### A table of crystals that contain nickel with their longitudinal speed of sound, mean nearest-neighbour distance and shear modulus

The table below lists the longitudinal speed of sound, mean nearest-neighbour distance and shear modulus of 8 crystals that contain nickel, all calculated with MACE-MPA-0 in MACE 0.3.16.

```
crystal     structure  longitudinal speed of sound (km/s)  mean nearest-neighbour distance (Å)  shear modulus (GPa)
NiSnSe          P2_13                                4.31                                 2.49                   38
NiPtSiGe       P2_1/m                                4.68                                 2.38                   57
TiFeNi3Pt3      P-4m2                                5.14                                 2.62                   98
NiCu           P4/mmm                                5.18                                 2.52                   64
Mn2Ni4PdPt       Pmmm                                5.31                                 2.62                   86
Al3NiIrRu        P3m1                                6.02                                 2.55                   91
NbNi4P2      P4_2/mnm                                6.24                                 2.27                   77
Ni4P3S5            R3                                6.32                                 2.19                   60
```

The shear modulus is highest for TiFeNi3Pt3, at 98 GPa, and lowest for NiSnSe, at 38 GPa. On the whole, the mean nearest-neighbour distance is larger where the shear modulus is higher, although this is a tendency and not a strict rule. NbNi4P2 and NiSnSe go against this. Although NbNi4P2 has the higher shear modulus of the two (77 GPa and 38 GPa), its mean nearest-neighbour distance of 2.27 Å is smaller than the 2.49 Å of NiSnSe.